### Calculated maximum gap near the Fermi level and distance to the site's neighbours of point defects in crystals that contain oxygen

The table lists the maximum gap near the Fermi level and distance to the site's neighbours of 8 point defects in crystals that contain oxygen, calculated with r2SCAN in VASP 6.6.1.

| crystal | crystal structure | defect | max. gap near the Fermi level (eV) | mean distance to neighbours (Å) |
|---|---|---|---|---|
| Sc2TaNbO8 | P2 | Cd-doped, cell of 24 atoms | 3.98 | 2.2454 |
| WO3 | P-42_1m | 8.33% N | 0.50 | 1.9149 |
| Ta2O5 | Pmmn | 25% Sn | 2.65 | 2.0528 |
| MgZn2O3 | P3m1 | 8.33% N | 1.38 | 2.0023 |
| SrSiO3 | cubic perovskite | Y-doped, cell of 40 atoms | 3.53 | 2.5422 |
| Na2MoO4 | spinel | Li-doped, cell of 28 atoms | 4.76 | 2.2651 |
| Na4FeO4 | P-1 | 6.25% Mg | 0.58 | 2.0955 |
| NaCNO | R3m | 12.5% Mg | 4.85 | 2.1521 |

The distance to the site's neighbours ranges from 1.9149 Å for WO3 with 8.33% N to 2.5422 Å for Y-doped SrSiO3. In most pairs of crystals, the one with the larger distance to the site's neighbours also has the larger maximum gap near the Fermi level. The trend fails for Y-doped SrSiO3 against NaCNO with 12.5% Mg. With the larger distance to the site's neighbours (2.5422 Å against 2.1521 Å), Y-doped SrSiO3 has the smaller maximum gap near the Fermi level (3.53 eV against 4.85 eV).